**Calculated effective hole mass and band gap of crystals that contain magnesium**

VASP was used with SCAN to calculate the effective hole mass and band gap of 8 crystals that contain magnesium. The table gives the results. The geometries were not relaxed in these runs. They had been relaxed with PBEsol before. The mean atomic mass was worked out from the formula. The calculations did not produce it.

| crystal | mean atomic mass (u) | hole mass (mₑ) | band gap (eV) |
|---|---|---|---|
| MgCdGe2O6 (R3) | 38 | 2.12 | 3.07 |
| Mg2SiSnN4 (Ama2) | 31 | 1.26 | 1.19 |
| MgZn3O4 (Amm2) | 36 | 0.71 | 1.68 |
| MgZn3Se4 (Cm) | 67 | 0.39 | 2.06 |
| Mg3Zn2O5 (R-3m) | 28 | 1.22 | 3.03 |
| MgPbTeSe (R3m) | 110 | 0.28 | 0.69 |
| Mg2GeO4 (P-3m1) | 26 | 6.32 | 4.04 |
| MgZrAl2O6 (P4/mmm) | 27 | 1.75 | 2.36 |

The effective hole mass tends to follow the band gap. It is mostly larger where the band gap is larger. MgZn3Se4 and Mg2SiSnN4 break the tendency. With 2.06 eV, the band gap of MgZn3Se4 is larger than the 1.19 eV of Mg2SiSnN4. Its effective hole mass, 0.39 mₑ, is smaller than the 1.26 mₑ of Mg2SiSnN4. 5 crystals in the table contain oxygen. Their mean effective hole mass is 2.42 mₑ. The others average 0.64 mₑ.